This table holds 9 crystals of three elements. Its columns give the effective electron mass and minimum direct gap. All values came from r2SCAN+D3(BJ) calculations in GPAW 26.7.0. We did not relax the structures here. That had been done earlier with PBE+D3(BJ).

```
crystal   structure  electron mass (mₑ)  minimum direct gap (eV)
MgPbO2         P4mm                0.54                      2.7
Mg2ZnCl6       C2/m                0.58                      5.5
ZnSnO2         P4mm                0.53                      2.1
CdSn3O4        P4mm                0.92                      1.4
SbPF10          P-1                1.26                      5.0
MgSnO2         P4mm                0.50                      2.3
CaCdCl4        C2/m                0.50                      4.4
SiAsCl         Ima2                0.63                      1.4
CdHgBr4       P-4m2                0.32                      2.2
```

Minimum direct gap and effective electron mass showed no clear relation in this table. The largest effective electron mass belonged to SbPF10. It came to 1.26 mₑ. The smallest belonged to CdHgBr4, at 0.32 mₑ.